# Crystals of four elements compared by maximum zone-centre phonon frequency without LO shift and bulk modulus

For 19 crystals of four elements, the maximum zone-centre phonon frequency without LO shift and bulk modulus were calculated with PET-OMAD-S+D3(BJ), using UPET. The results are collected in the table that follows. Calculations of this kind cannot show whether all of these crystals can actually be made, and some of them exist only on paper.

| crystal | max. phonon at Γ, no LO shift (cm⁻¹) | bulk modulus (GPa) |
|---|---|---|
| BiSbTeSe2 (C2/m) | 178.18 | 47 |
| Zn2CdHg2Te5 (Imm2) | 191.48 | 49 |
| Cd2Hg2Te3S (Pm) | 263.76 | 49 |
| In4GeP2Te (I-42m) | 309.58 | 55 |
| Zn5TeSeS3 (Imm2) | 318.20 | 73 |
| Zn2Cd2TeS3 (P3m1) | 334.60 | 62 |
| NaSrIn3P4 (P-43m) | 378.38 | 53 |
| Ga4In2AsP5 (Cm) | 383.28 | 76 |
| ScGa2In3P6 (Cm) | 385.65 | 72 |
| Al4Te2SeS (Cm) | 449.61 | 34 |
| Al4Te2SeS (P3m1) | 450.08 | 35 |
| YScInN3 (Imm2) | 550.62 | 185 |
| Y2Sc3InN6 (C2/m) | 615.82 | 191 |
| YSc3InN5 (Cm) | 617.06 | 192 |
| Y2ScGaN4 (P2/m) | 633.12 | 179 |
| Y2Sc2AlN5 (R3m) | 665.10 | 196 |
| Sc2Al3InN6 (Amm2) | 693.37 | 237 |
| AlGa2BiN4 (Pm) | 697.25 | 153 |
| GaBiSO6 (P312) | 741.88 | 166 |

Among these crystals, GaBiSO6 has the highest maximum zone-centre phonon frequency without LO shift, at 741.88 cm⁻¹, and BiSbTeSe2 the lowest, at 178.18 cm⁻¹. There is a general tendency for the maximum zone-centre phonon frequency without LO shift to be higher where the bulk modulus is higher.

One departure from the rule concerns In4GeP2Te and Al4Te2SeS (Cm). Although In4GeP2Te has the higher bulk modulus (55 GPa, compared with 34 GPa), its maximum zone-centre phonon frequency without LO shift of 309.58 cm⁻¹ is lower than the 449.61 cm⁻¹ of Al4Te2SeS (Cm). One more counterexample is found in Zn5TeSeS3 and Al4Te2SeS (P3m1). Even though Zn5TeSeS3 has the higher bulk modulus of the two (73 GPa versus 35 GPa), the maximum zone-centre phonon frequency without LO shift of Zn5TeSeS3 is lower, at 318.20 cm⁻¹ compared with 450.08 cm⁻¹. The 7 crystals that contain nitrogen have a mean maximum zone-centre phonon frequency without LO shift of 638.91 cm⁻¹, the others one of 365.39 cm⁻¹.